Computed band gap and electron affinity for a set of films with (10-10) faces

The data set covers 6 films with (10-10) faces. For each of them the band gap and electron affinity were calculated in the unnamed plane-wave code with PBEsol, and the results are listed in the table.

| crystal | crystal structure | film | band gap (eV) | electron affinity (eV) |
|---|---|---|---|---|
| Cs5RbCl6(10-10) | P-3m1 | 4.2 Å | 3.671 | 1.268 |
| AlCuO2(10-10) | P6_3/mmc | 4.9 Å | 1.491 | 3.396 |
| SiGe(10-10) | R-3m | 6.9 Å, H-capped | 1.368 | 3.433 |
| AlInO3(10-10) | P6_3/mmc | 11.3 Å | 1.334 | 4.292 |
| Ge3Sn(10-10) | P-3m1 | 3.6 Å, H-capped | 1.088 | 3.621 |
| Ge(10-10) | P6_3/mmc | 13.8 Å, H-capped | 0.418 | 3.739 |

Looking at the electron affinity and the band gap side by side, one tends to fall as the other rises: a larger electron affinity mostly comes with a smaller band gap. One departure from this trend is AlInO3(10-10): its electron affinity of 4.292 eV is larger than that of Ge3Sn(10-10) (3.621 eV), yet its band gap, 1.334 eV, is larger than the 1.088 eV of Ge3Sn(10-10).